Below are 10 crystals that contain tin with their mean nearest-neighbour distance and formation energy. We computed them with WC, using SIESTA.

```
crystal     structure  mean nearest-neighbour distance (Å)  formation energy (eV/atom)
Cu3Sn            Pmmn                               2.5846                       0.007
AgAuSn3            C2                               2.7944                      -0.011
MoSnS4           Imma                               2.4432                      -0.528
LaSn3      Cu3Au type                               3.3660                      -0.641
CuAg2Sn3         R-3c                               2.7183                       0.057
SrSn2Pb        P4/mmm                               3.4503                      -0.480
CuAuSn2          Pnnm                               2.6822                      -0.068
HfSn            P2_13                               2.9264                      -0.321
Mg2ZnSnO4        Cmmm                               2.1932                      -1.892
SnPb3O          Pm-3m                               2.7230                      -0.380
```

Across the table, the mean nearest-neighbour distance ranges from 2.1932 Å for Mg2ZnSnO4 to 3.4503 Å for SrSn2Pb. We see no clear link between the mean nearest-neighbour distance and the formation energy here.